For 9 crystals that contain iridium I calculated the densities of states near the Fermi level with r2SCAN+rVV10, using VASP 6.6.1, and collected the results in the table below. The crystal structures were relaxed beforehand with PBEsol, not with the method used for these values. The mean atomic mass column needs no calculation at all, since the formula fixes it.

| crystal | structure | DOS within 0.2 eV of the Fermi level (states/eV per atom) | mean atomic mass (u) |
|---|---|---|---|
| PdIrSi2 | Pmn2_1 | 0.16 | 88.70 |
| NiPtIr2Si4 | Amm2 | 0.26 | 93.82 |
| NiPd2IrGe2 | P-4m2 | 0.34 | 101.50 |
| Al4CoNiIr2 | I4mm | 0.34 | 76.25 |
| AlCd3Ir3As | Pmm2 | 0.48 | 126.97 |
| NiIrGe | P6_3/mmc | 0.52 | 107.85 |
| La2AuIrSi2 | Imm2 | 0.60 | 120.53 |
| Pd3Ir3Si2Ge | P-6 | 0.62 | 113.86 |
| CuIr2 | I4/mcm | 1.23 | 149.33 |

The density of states near the Fermi level ranges from 0.16 states/eV per atom for PdIrSi2 up to 1.23 states/eV per atom for CuIr2. On the whole, density of states near the Fermi level and mean atomic mass rise together here. Where the density of states near the Fermi level is higher, the mean atomic mass is usually higher as well. Compare Pd3Ir3Si2Ge with AlCd3Ir3As. Although Pd3Ir3Si2Ge has the higher density of states near the Fermi level, 0.62 states/eV per atom against 0.48 states/eV per atom, its mean atomic mass of 113.86 u is lower than that of AlCd3Ir3As, 126.97 u.